Here are 16 crystals of space group I-42m with their mean nearest-neighbour distance, effective hole mass and band gap, all calculated with HSE06 in VASP.

```
crystal     mean nearest-neighbour distance (Å)  hole mass (mₑ)  band gap (eV)
Mg2ScCuS4                                 2.400           1.626            3.2
Mg2AlAgSe4                                2.474           1.510            2.9
CdAg2I4                                   2.834           0.621            2.9
AlGaTl2Se4                                2.618           0.544            1.1
GaCd2AuS4                                 2.386           0.525            1.4
InCd2CuS4                                 2.427           0.519            1.5
CdCu2SnS4                                 2.379           0.381            1.2
Zn2GaAgSe4                                2.460           0.353            1.8
Cu2HgSiSe4                                2.380           0.353            1.0
Cu2AgPSe4                                 2.341           0.322            1.4
AlCd2CuTe4                                2.690           0.276            1.8
B4SbP3                                    1.994           0.272            1.7
AlCd2AuTe4                                2.704           0.267            1.3
GaAgHg2Se4                                2.520           0.182            0.6
CdAg2SnTe4                                2.794           0.173            0.6
CdAu2SnS4                                 2.463           0.144            0.3
```

CdAu2SnS4 has the smallest effective hole mass, 0.144 mₑ, and Mg2ScCuS4 the largest, 1.626 mₑ. On the whole, the band gap rises with the effective hole mass: where the effective hole mass is larger, the band gap tends to be larger too. AlGaTl2Se4 and AlCd2CuTe4 go against this: AlGaTl2Se4 has the larger effective hole mass (0.544 mₑ against 0.276 mₑ), yet its band gap is smaller, 1.1 eV against 1.8 eV.